Using UPET at the PET-OMAD-S level, I obtained the density and volume per atom for 13 crystals that contain tellurium, as tabulated below. The mean atomic mass is taken from the formula of each crystal and does not come from the computations.

| crystal | structure | mean atomic mass (u) | density (g/cm³) | volume per atom (Å³) |
|---|---|---|---|---|
| Mg5CdTe3S3 | P3m1 | 59 | 3.56 | 27.721 |
| Ag2SnPbTe4 | I-4 | 132 | 6.11 | 35.729 |
| Zn5TeSeS3 | Imm2 | 63 | 4.88 | 21.442 |
| Li2CdSiTe4 | I-4 | 83 | 4.56 | 30.238 |
| NbSbTe4 | Cmmm | 121 | 6.15 | 32.603 |
| CdCu2SnTeSe3 | Cm | 90 | 5.93 | 25.285 |
| Ge3PbTe4 | R3m | 117 | 6.73 | 28.833 |
| Cu2SnPbTe4 | I-4 | 120 | 6.24 | 32.032 |
| GeSn4Te4Se | R3m | 114 | 6.51 | 28.987 |
| Cd3Te2Se | Imm2 | 112 | 5.79 | 32.103 |
| WTeO6 | Fm-3m | 51 | 5.98 | 14.135 |
| MgHg2Te2Se | I-4m2 | 127 | 6.53 | 32.201 |
| Zn2Hg2Te3S | Pm | 118 | 6.82 | 28.810 |

I observe a tendency for the mean atomic mass to increase along with the volume per atom, with some exceptions. Compare Li2CdSiTe4 and Zn2Hg2Te3S. The volume per atom of Li2CdSiTe4 is larger (30.238 Å³ against 28.810 Å³), but its mean atomic mass is lower (83 u against 118 u), contrary to the tendency.

The calculations say nothing about whether each of these crystals can be produced, and some have so far only been described on paper.